## Crystals of space group Cmce: band gap, volume per atom and lattice parameter c

Below are band gap, volume per atom and lattice parameter c for 7 crystals of space group Cmce. These are calculated values, obtained with PBE in CP2K 2026.2. Mean atomic mass comes from the chemical formula, not from the calculations.

```json
[
  {"crystal": "Bi", "mean atomic mass (u)": 208.98, "band gap (eV)": 0.000, "volume per atom (Å³)": 33.156, "c (Å)": 6.69},
  {"crystal": "SnBi", "mean atomic mass (u)": 163.84, "band gap (eV)": 0.000, "volume per atom (Å³)": 30.877, "c (Å)": 6.63},
  {"crystal": "BaSiN2", "mean atomic mass (u)": 48.36, "band gap (eV)": 2.818, "volume per atom (Å³)": 15.818, "c (Å)": 7.67},
  {"crystal": "La2PdO4", "mean atomic mass (u)": 64.03, "band gap (eV)": 0.397, "volume per atom (Å³)": 15.468, "c (Å)": 4.85},
  {"crystal": "La2ZnO4", "mean atomic mass (u)": 58.17, "band gap (eV)": 2.131, "volume per atom (Å³)": 14.572, "c (Å)": 5.78},
  {"crystal": "La2CuO4", "mean atomic mass (u)": 57.91, "band gap (eV)": 0.000, "volume per atom (Å³)": 14.175, "c (Å)": 5.62},
  {"crystal": "CoSi2", "mean atomic mass (u)": 38.37, "band gap (eV)": 0.000, "volume per atom (Å³)": 12.509, "c (Å)": 5.38}
]
```

In most cases, the crystal with the larger volume per atom also has the higher mean atomic mass. The tendency does not hold for BaSiN2 and La2ZnO4. Here BaSiN2 has the larger volume per atom, 15.818 Å³ against 14.572 Å³, but a lower mean atomic mass, 48.36 u against 58.17 u. Splitting the table, the 3 crystals that contain lanthanum average 14.738 Å³ in volume per atom. The others average 23.090 Å³. The largest volume per atom is found for Bi, with 33.156 Å³. The smallest is found for CoSi2, with 12.509 Å³.